### Computed band gaps for crystals that contain nitrogen

Calculations with PBE, carried out in ABINIT, provide the band gaps of the 14 crystals that contain nitrogen listed below. All crystal structures had been relaxed with PBEsol before the present calculations were made. It should be kept in mind that the mean atomic mass follows from the composition and was not calculated.

\begin{tabular}{lrr}
\hline
crystal & mean atomic mass (u) & band gap (eV) \\
\hline
Si3Ge3N8 (P-6) & 30 & 3.256 \\
SrSiN2 (Cmce) & 36 & 2.689 \\
ScAlInN3 (Cm) & 38 & 1.735 \\
YAlB2N4 (R3m) & 24 & 1.587 \\
Y3Al2InN6 (P3m1) & 43 & 1.341 \\
ZnSiN2 (R3m) & 30 & 0.737 \\
YScAlN3 (P3m1) & 34 & 0.319 \\
Sc3AlN4 (Cmmm) & 27 & 0.274 \\
Zr6HfTiN8 (P2/m) & 55 & 0.000 \\
TaNbN2 (Pmm2) & 75 & 0.000 \\
WMoN2 (P6\_3/mmc) & 77 & 0.000 \\
Hf2Ti2CN (I-4m2) & 80 & 0.000 \\
ZrN (NiAs type) & 53 & 0.000 \\
Nb3CN2 (P-6m2) & 53 & 0.000 \\
\hline
\end{tabular}

The 3 crystals that contain silicon have a mean band gap of 2.227 eV, compared with 0.478 eV for the remaining crystals. A tendency is apparent: where the band gap is larger, the mean atomic mass is usually lower. The tendency is not followed by ScAlInN3 and Sc3AlN4. Here ScAlInN3 has the larger band gap, 1.735 eV compared with 0.274 eV, while its mean atomic mass of 38 u is higher than the value of 27 u for Sc3AlN4.